### Computed change in volume per atom and distance to the site's neighbours of point defects in crystals that contain molybdenum

The change in volume per atom and distance to the site's neighbours shown here were obtained from PET-OMAD-S calculations in UPET for 9 point defects in crystals that contain molybdenum.

```
crystal    crystal structure                      defect  change in volume (%)  mean distance to neighbours (Å)
MoSiC2                 P-4m2                     6.25% B                  0.98                           2.0444
TaMoN2                  P3m1                     6.25% C                  0.36                           2.1579
NbMoN2                 P-6m2                     6.25% C                  0.18                           2.1861
Hf3MoN4               Pmn2_1                    16.7% Nb                 −1.22                           2.2138
TiMoN2                 P-6m2   S-doped, cell of 36 atoms                  3.10                           2.2932
Mo3P2C                   R32   B-doped, cell of 24 atoms                  0.46                           2.3654
MoP2                  Cmc2_1  Zr-doped, cell of 36 atoms                  1.75                           2.5659
ReMoTe2S2               Imm2  As-doped, cell of 24 atoms                 −0.84                           2.6289
CsMo3Se3              P6_3/m  Te-doped, cell of 28 atoms                  1.61                           2.8323
```

I looked for a link between distance to the site's neighbours and change in volume per atom but found none that was clear in these data.